**Crystals that contain phosphorus and their volume per atom and effective hole mass**

The table below gives the volume per atom and effective hole mass of 11 crystals that contain phosphorus. All values come from PBE+D3 calculations carried out in CP2K.

| crystal | structure | volume per atom (Å³) | hole mass (mₑ) |
|---|---|---|---|
| Al2GaAs2P | I-4m2 | 22.4 | 0.22 |
| AlP | zinc blende | 20.6 | 0.35 |
| AlIn3SbP3 | R3m | 26.8 | 0.13 |
| Al2AsP | P3m1 | 21.9 | 0.35 |
| Ga6AsP5 | P3m1 | 21.1 | 0.20 |
| Ga2AsP | P-4m2 | 22.0 | 0.13 |
| AlGaBP3 | P3m1 | 17.5 | 0.27 |
| Al3GaSbAs2P | Pm | 24.1 | 0.17 |
| Ba3Zn3AsPTeO14 | P3 | 15.4 | 3.89 |
| BP | zinc blende | 11.5 | 0.28 |
| Al3InP4 | P-43m | 21.8 | 0.35 |

Among these crystals, AlIn3SbP3 has the largest volume per atom, 26.8 Å³, and BP the smallest, 11.5 Å³. A larger volume per atom tends to go with a smaller effective hole mass in this table. Al2AsP and AlGaBP3 depart from the trend. With a volume per atom of 21.9 Å³, Al2AsP exceeds AlGaBP3 (17.5 Å³), yet the effective hole mass of Al2AsP, 0.35 mₑ, is larger than that of AlGaBP3, 0.27 mₑ. Likewise, AlP reaches a larger volume per atom than BP (20.6 Å³ versus 11.5 Å³) and still has a larger effective hole mass, with 0.35 mₑ against 0.28 mₑ. The mean volume per atom is 22.2 Å³ among the 7 crystals that contain aluminium and 17.5 Å³ among the others.